### Crystals that contain bromine: density, band gap, volume per atom and formation energy

This table brings together 17 crystals that contain bromine and their density, band gap, volume per atom and formation energy. The numbers come from r2SCAN calculations run in VASP 6.6.1.

\begin{tabular}{lrrrr}
\hline
crystal & density (g/cm³) & band gap (eV) & volume per atom (Å³) & formation energy (eV/atom) \\
\hline
Cs4Pb4I9Br3 (Pm) & 5.087 & 2.824 & 44.8 & -1.412 \\
CsAsBr4 (Cmmm) & 3.585 & 1.902 & 40.7 & -1.012 \\
Cs2NaLaBr6 (Fm-3m) & 3.876 & 4.586 & 38.9 & -2.243 \\
CsGeBr3 (R3m) & 4.063 & 1.506 & 36.4 & -1.357 \\
Cs2ZnPbBr6 (P4/mmm) & 4.663 & 1.375 & 36.2 & -1.533 \\
K2GeSnBr6 (Pm) & 3.533 & 3.090 & 35.2 & -1.346 \\
K2TeBr6 (P4/mnc) & 3.681 & 2.381 & 34.3 & -1.277 \\
CsGeBrCl2 (Cm) & 3.520 & 1.693 & 33.6 & -1.468 \\
Cs2AgAuBr3Cl3 (Fmm2) & 4.742 & 0.610 & 32.1 & -1.254 \\
LaBr3 (P6\_3/m) & 4.945 & 3.616 & 31.8 & -2.450 \\
NaBr (P6\_3/mmc) & 2.691 & 4.692 & 31.7 & -1.851 \\
CsRbPdBrCl5 (Imm2) & 3.625 & 1.217 & 29.6 & -1.403 \\
CdBr2 (fluorite) & 5.393 & 0.896 & 27.9 & -0.869 \\
CuAuBr2 (R-3m) & 8.157 & 0.000 & 21.4 & -0.094 \\
TaBrO2 (P4/mmm) & 6.186 & 1.664 & 19.7 & -2.347 \\
GaAuBrN (R3m) & 8.370 & 0.000 & 17.9 & 0.135 \\
KBrF4 (I4/mcm) & 3.105 & 3.736 & 17.4 & -1.792 \\
\hline
\end{tabular}

On average, the band gap is 0.203 eV for the 3 crystals that contain gold and 2.513 eV for the rest. A larger band gap mostly goes with a lower formation energy in this table, although the trend is not strict. Not all crystals follow this pattern. The band gap is larger for CsAsBr4 (1.902 eV) than for CsRbPdBrCl5 (1.217 eV), whereas the formation energy of CsAsBr4 (−1.012 eV/atom) is higher than that of CsRbPdBrCl5 (−1.403 eV/atom).